**Crystals that contain tungsten: calculated volume per atom and density**

The table lists the volume per atom and density of 12 crystals that contain tungsten, calculated with PET-OMAD-S in UPET 0.3.1. Unlike the other columns, the mean atomic mass is fixed by the formula and was not calculated.

| crystal | volume per atom (Å³) | density (g/cm³) | mean atomic mass (u) |
|---|---|---|---|
| Ta2W2Mo3 (C2/m) | 16.0 | 15.1 | 145.3 |
| W5MoN6 (P-6m2) | 10.1 | 15.1 | 91.6 |
| TiW6 (Fmmm) | 15.7 | 17.4 | 164.4 |
| Nb6WC2N5 (P3m1) | 10.8 | 9.2 | 59.7 |
| ReWO6 (Pmma) | 13.5 | 7.2 | 58.3 |
| WP (Pnma) | 14.3 | 12.5 | 107.4 |
| Zr3Ru2WSi3 (Amm2) | 15.8 | 8.7 | 82.7 |
| TaW (P4/mmm) | 16.6 | 18.2 | 182.4 |
| ZrHfV2W2 (Pmma) | 16.9 | 12.1 | 123.2 |
| ZrTaWN3 (P3m1) | 10.7 | 12.9 | 83.0 |
| W5Mo2 (Fmmm) | 15.6 | 16.9 | 158.7 |
| W3H8 (Cmmm) | 8.1 | 10.4 | 50.9 |

In terms of volume per atom, ZrHfV2W2 comes top with 16.9 Å³ and W3H8 bottom with 8.1 Å³. Where the mean atomic mass is higher, the volume per atom is usually larger too, although the relation is not strict. The tendency does not hold for W5MoN6 and ReWO6. Although W5MoN6 has a higher mean atomic mass (91.6 u, against 58.3 u for ReWO6), its volume per atom of 10.1 Å³ is smaller than the 13.5 Å³ of ReWO6. Splitting the table, the 3 crystals that contain nitrogen give a mean volume per atom of 10.5 Å³, while the others give 14.7 Å³. It should be borne in mind that such calculations do not establish whether all of these crystals can be made. Some are only on paper.